# Computed elastic constant C11 and elastic constant C12 of crystals that contain zinc

The table lists elastic constant C11 and elastic constant C12 for 12 crystals that contain zinc. I calculated all values with PBE in VASP 6.6.1.

| crystal | structure | C11 (GPa) | C12 (GPa) |
|---|---|---|---|
| Zn2HgTe2Se | I-4m2 | 74.1 | 21.75 |
| ZnAlGaSe4 | I-4 | 55.5 | 25.25 |
| Zn3TeS2 | I-4m2 | 105.1 | 25.83 |
| Zn2TeS | R3m | 90.8 | 33.28 |
| Zn4Te3Se | P3m1 | 78.1 | 33.53 |
| Li2ZnAl | Heusler | 44.2 | 36.31 |
| LiZnN | half-Heusler | 268.5 | 36.39 |
| Zn3SeS2 | P3m1 | 113.3 | 43.68 |
| Zn2SeS | P3m1 | 104.2 | 46.39 |
| MgZnCd2O4 | P3m1 | 132.7 | 76.72 |
| TaZn2 | cubic Laves | 284.4 | 89.21 |
| ZnAl3FeNi3 | P4mm | 214.2 | 136.94 |

The elastic constant C11 ranges from 44.2 GPa for Li2ZnAl to 284.4 GPa for TaZn2. Where the elastic constant C11 is higher, the elastic constant C12 is mostly higher as well.

Zn3TeS2 and Li2ZnAl go against this. Zn3TeS2 has the higher elastic constant C11 (105.1 GPa against 44.2 GPa), yet its elastic constant C12 is lower: 25.83 GPa against 36.31 GPa. LiZnN and Zn2SeS break the tendency too. LiZnN has the higher elastic constant C11 (268.5 GPa against 104.2 GPa), yet its elastic constant C12 is lower (36.39 GPa against 46.39 GPa). Mean elastic constant C11: 85.0 GPa for the 5 crystals that contain selenium, 162.8 GPa for the rest.